For 13 crystals of space group I4_1/amd, the table gives the volume per atom and band gap that PW91 calculations in SIESTA yield.

```
crystal  volume per atom (Å³)  band gap (eV)
SiO2                     8.91          5.565
ZrSiO4                  11.20          4.469
LiLuO2                  12.18          3.946
YAsO4                   13.62          3.339
TaBiO4                  16.22          2.978
YVO4                    13.59          2.852
TiO2                    11.68          2.060
BaAg2O2                 19.37          1.710
SnSiO4                  11.21          1.493
LiBiO2                  14.03          0.636
BaNa4N2                 22.42          0.000
Al                      19.54          0.000
Si                      15.67          0.000
```

As a rule, the band gap is smaller where the volume per atom is larger. Compare YAsO4 with SnSiO4: the volume per atom is 13.62 Å³ for YAsO4 and 11.21 Å³ for SnSiO4, while the band gap is 3.339 eV and 1.493 eV. So the crystal with the larger volume per atom here has the larger band gap. TaBiO4 and TiO2 also break the tendency: TaBiO4 has the larger volume per atom, 16.22 Å³ against 11.68 Å³, but its band gap of 2.978 eV is larger than the 2.060 eV of TiO2.